This table covers 17 crystals of three elements. Their net spin moment per atom and Fermi velocity were calculated in VASP at the revTPSS level. Structural relaxation was done separately, with PBEsol.

```
crystal     structure  net moment per atom (μB)  mean Fermi velocity (×10⁵ m/s)
Ni2PCl           P3m1                      0.17                            1.43
HfCoSi   half-Heusler                      0.32                            1.90
CoNiPd           I4mm                      0.97                            2.38
MnFe2Co        P4/mmm                      1.93                            2.44
FeCoPd           P3m1                      1.60                            2.59
Ni2PBr           P3m1                      0.19                            2.64
Co2NiCu          Cmmm                      0.99                            2.90
Co2NiRh          P3m1                      1.20                            3.16
Fe2NiSi         F-43m                      1.22                            3.26
GaFe2Au       Heusler                      1.22                            3.53
Co2RhIr          P3m1                      0.88                            3.53
Co2RhIr          R-3m                      1.00                            3.58
Co2RhRu          P3m1                      0.81                            3.64
Co2NiPt          P3m1                      1.14                            3.77
MnNi2Sn       Heusler                      1.03                            4.84
NiCu2Ag          R-3m                      0.05                            5.55
NbCrN2         P4/mmm                      0.57                            6.12
```

Of all entries, MnFe2Co has the largest net spin moment per atom, at 1.93 μB, and NiCu2Ag the smallest, at 0.05 μB. No clear link between Fermi velocity and net spin moment per atom appears in these data. For FeCoPd and Ni2PBr, the Fermi velocity barely differs (2.59 ×10⁵ m/s, 2.64 ×10⁵ m/s), while the net spin moment per atom does (1.60 μB, 0.19 μB). For the 4 crystals that contain iron, the mean net spin moment per atom is 1.49 μB, compared with 0.72 μB for all other entries.